### Crystals that contain arsenic: Poisson's ratio, maximum zone-centre phonon frequency without LO shift and estimated Vickers hardness

The table below gives the Poisson's ratio, maximum zone-centre phonon frequency without LO shift and estimated Vickers hardness of 17 crystals that contain arsenic, calculated with MACE-MPA-0+D3(BJ) in MACE 0.3.16.

| crystal | Poisson's ratio | max. phonon at Γ, no LO shift (cm⁻¹) | estimated Vickers hardness (GPa) |
|---|---|---|---|
| In4SbAsP2 (P-42m) | 0.34 | 303 | 3 |
| Al4As2PN (I-4) | 0.34 | 558 | 6 |
| In3AsP2 (I-4m2) | 0.33 | 323 | 4 |
| AlAs (zinc blende) | 0.33 | 341 | 5 |
| GaIn3Sb2As2 (P-4m2) | 0.33 | 215 | 3 |
| Al3In2As3P2 (R3m) | 0.33 | 421 | 5 |
| Al3In3Sb5As (Pmm2) | 0.33 | 306 | 3 |
| Al2AsP (R3m) | 0.32 | 412 | 6 |
| Al4SbAs2P (P3m1) | 0.32 | 439 | 5 |
| Al8As5P3 (P2) | 0.32 | 410 | 6 |
| Al4GaAs5 (Imm2) | 0.32 | 349 | 5 |
| Al4GaAs5 (I-4) | 0.32 | 343 | 5 |
| Al3AsP2 (P3m1) | 0.32 | 444 | 6 |
| Al3AsP2 (I-4m2) | 0.32 | 439 | 6 |
| Al4Sb3As (P-43m) | 0.31 | 316 | 4 |
| Ga5InAs6 (P3m1) | 0.31 | 259 | 5 |
| Ga6SbAs5 (P3m1) | 0.30 | 259 | 5 |

Of all the crystals listed, Al4As2PN has the highest maximum zone-centre phonon frequency without LO shift (558 cm⁻¹) and GaIn3Sb2As2 the lowest (215 cm⁻¹). In most cases, going to a crystal with a higher estimated Vickers hardness also brings a higher maximum zone-centre phonon frequency without LO shift. The tendency does not hold everywhere. Take Ga5InAs6 and In3AsP2: Ga5InAs6 has the higher estimated Vickers hardness, 5 GPa against 4 GPa, but its maximum zone-centre phonon frequency without LO shift of 259 cm⁻¹ is lower than the 323 cm⁻¹ of In3AsP2. Here is a further case. Compare Al8As5P3, whose estimated Vickers hardness is 6 GPa, with Al4SbAs2P, whose estimated Vickers hardness is 5 GPa. Although Al8As5P3 has the higher estimated Vickers hardness, its maximum zone-centre phonon frequency without LO shift of 410 cm⁻¹ is lower than the 439 cm⁻¹ found for Al4SbAs2P. Averaged over the 12 crystals that contain aluminium, the maximum zone-centre phonon frequency without LO shift is 398 cm⁻¹, compared with 272 cm⁻¹ for the remaining ones.